**Overview of crystals that contain nitrogen with calculated mean nearest-neighbour distance and formation energy**

This table gives calculated values, not measured ones: the mean nearest-neighbour distance and formation energy of 8 crystals that contain nitrogen, obtained with LDA in Quantum ESPRESSO 7.5. Unlike the other columns, the mean atomic mass requires no calculation beyond the formula.

```
crystal,structure,mean nearest-neighbour distance (Å),formation energy (eV/atom),mean atomic mass (u)
Si2GeN4,Pm,1.738,-1.10,26.4
GaAlN2,P4/mmm,2.049,-0.95,31.2
Ti4CN3,Pm-3m,2.097,-1.91,30.7
TaMo5N6,C2/m,2.146,-0.95,62.1
Hf3TiMo2N6,P-62m,2.152,-1.65,71.6
ZrNb5N6,R32,2.171,-1.66,53.3
Zr2HfN3,P-3m1,2.239,-2.20,67.2
Ba8Bi4NF,C2/m,2.988,-1.32,140.5
```

Ba8Bi4NF has the largest mean nearest-neighbour distance in the table, at 2.988 Å, and Si2GeN4 the smallest, at 1.738 Å. In general, the mean atomic mass rises with the mean nearest-neighbour distance, although not in every case. Counter to this tendency, the mean atomic mass of Ti4CN3 (30.7 u) is lower than that of GaAlN2 (31.2 u), even though the mean nearest-neighbour distance of Ti4CN3 is larger (2.097 Å vs 2.049 Å).